# Computed transverse speed of sound, Young's modulus and bulk modulus for crystals that contain carbon

I ran MACE-MPA-0 calculations in MACE for 14 crystals that contain carbon, and the table below gives the transverse speed of sound, Young's modulus and bulk modulus that came out of them.

| crystal | transverse speed of sound (km/s) | Young's modulus (GPa) | bulk modulus (GPa) |
|---|---|---|---|
| HfNbC2 (Fd-3m) | 4.333 | 479 | 305 |
| CrC (rock salt) | 4.355 | 334 | 350 |
| Si6SnC (Pm) | 3.566 | 103 | 75 |
| Nb3C2 (Pnma) | 3.413 | 249 | 249 |
| Ta2SiC (Pmm2) | 2.124 | 142 | 184 |
| Y2CO (R-3m) | 3.725 | 189 | 123 |
| CaCdC2O6 (P2_1/c) | 2.781 | 74 | 75 |
| Ta2SiC (P4/mmm) | 2.961 | 275 | 212 |
| ZrHf3PC3 (Pmmm) | 3.633 | 334 | 203 |
| Ta2VMoC4 (C2/m) | 4.116 | 474 | 344 |
| Ti4Ta4CN7 (Amm2) | 3.418 | 319 | 271 |
| Ta2NbCN2 (Amm2) | 2.798 | 251 | 284 |
| In4C3 (R-3m) | 1.758 | 56 | 60 |
| Si4SnC5 (Imm2) | 5.676 | 328 | 195 |

The Young's modulus ranges from 56 GPa for In4C3 up to 479 GPa for HfNbC2. The bulk modulus follows the Young's modulus fairly well, in the sense that crystals whose Young's modulus is higher mostly have a higher bulk modulus too.

An example that does not follow the pattern is ZrHf3PC3, whose Young's modulus of 334 GPa exceeds the 251 GPa of Ta2NbCN2, while the bulk modulus of ZrHf3PC3 (203 GPa) is lower than that of Ta2NbCN2 (284 GPa). I also found Si4SnC5 and Nb3C2 running the other way. The Young's modulus of Si4SnC5 is higher than that of Nb3C2, 328 GPa versus 249 GPa, and yet the bulk modulus of Si4SnC5 is lower, at 195 GPa versus 249 GPa. A similar Young's modulus does not guarantee a similar bulk modulus: CrC and Si4SnC5 have Young's moduli of 334 GPa and 328 GPa but bulk moduli of 350 GPa and 195 GPa.